Calculated values of gap between filled and empty levels and maximum atomic spin moment for 17 point defects in crystals that contain nitrogen follow. Method: PBE0@PBE. Program: GPAW 26.7.0. The crystal structures were relaxed beforehand with PBE.

```
crystal     crystal structure                                      defect  gap between filled and empty levels (eV)  max. spin moment of an atom (μB)
Al5GaN6                  P31m                                     5.56% C                                       1.9                              0.17
Si3N4                  P6_3/m            N interstitial, cell of 29 atoms                                       3.0                              0.16
Si5GeN8                   I-4                  Bi-doped, cell of 56 atoms                                       1.8                              0.12
AlB2N3                   Imm2                   C-doped, cell of 30 atoms                                       2.5                              0.20
LiYNCl                    R3m                 N vacancy, cell of 27 atoms                                       1.1                              0.08
AlN                  wurtzite            N interstitial, cell of 37 atoms                                       2.4                              0.21
B3PN2                      Cm   P vacancy (site 2 of 2), cell of 35 atoms                                       1.5                              0.07
AlBN2                   P-4m2                 N vacancy, cell of 31 atoms                                       1.6                              0.06
AlGa4InN6                P3m1           Ga interstitial, cell of 37 atoms                                       1.4                              0.13
Si3GeSn2N8                 Pm                                     6.25% C                                       2.8                              0.25
Zr3Ge3N8                   R3                Ge vacancy, cell of 27 atoms                                       1.3                              0.24
Al3Ga2InN6                 Cm  Ga vacancy (site 1 of 2), cell of 35 atoms                                       0.9                              0.23
GaInN2                    R3m                In vacancy, cell of 27 atoms                                       1.4                              0.26
Ge3N4                   I-43d                Ge vacancy, cell of 27 atoms                                       1.9                              0.26
Si3Ge3N8                   Pm                                     12.5% C                                       2.1                              0.22
GaAlN2                     Cm  Al vacancy (site 1 of 3), cell of 35 atoms                                       1.1                              0.23
YGa9In2N12                 P1  Ga vacancy (site 4 of 9), cell of 23 atoms                                       1.4                              0.26
```

No trend links the maximum atomic spin moment to the gap between filled and empty levels among the listed crystals.